Each row below is one of 11 films with (001) faces, with its ionisation energy, minimum direct gap and electron affinity as calculated by VASP 6.6.1 using PBE. Before these calculations, the crystal structures had been relaxed with PBEsol.

```
crystal,crystal structure,film,ionisation energy (eV),minimum direct gap (eV),electron affinity (eV)
PtP2(001),Pa-3,5.7 Å,5.39,0.5,4.87
LiMgN(001),Pnma,10.0 Å,2.88,0.5,2.46
Ge3Sn3S4O8(001),–,"8 Å, S at the surface",6.22,0.8,5.70
Na3SbSe4(001),I-43m,18.5 Å,5.62,1.1,4.52
Bi2O3(001),Pccn,5.6 Å,6.47,1.6,4.89
LuVO4(001),I4_1/a,11.0 Å,7.35,2.5,4.83
HfO2(001),rutile,4.8 Å,4.72,2.5,2.19
TiO2(001),C2/m,6.3 Å,6.87,2.8,4.32
ScNbO4(001),P2/c,5.1 Å,6.86,2.9,3.99
ZrTiO4(001),I4_1/a,5.2 Å,7.36,3.2,4.13
SiO2(001),P4_12_12,7.0 Å,8.07,3.5,4.55
```

Of the crystals in the table, 8 contain oxygen. Their mean minimum direct gap is 2.5 eV, while the rest average 0.7 eV. Crystals with a higher ionisation energy tend to have a larger minimum direct gap as well, though not in every case. An example that goes the other way: the ionisation energy of Ge3Sn3S4O8(001) (6.22 eV) is higher than that of HfO2(001) (4.72 eV), and still Ge3Sn3S4O8(001) has a smaller minimum direct gap, 0.8 eV compared with 2.5 eV. A further case is LuVO4(001) compared with ScNbO4(001). Here LuVO4(001) has the higher ionisation energy, 7.35 eV against 6.86 eV, and still its minimum direct gap (2.5 eV) is smaller than that of ScNbO4(001) (2.9 eV).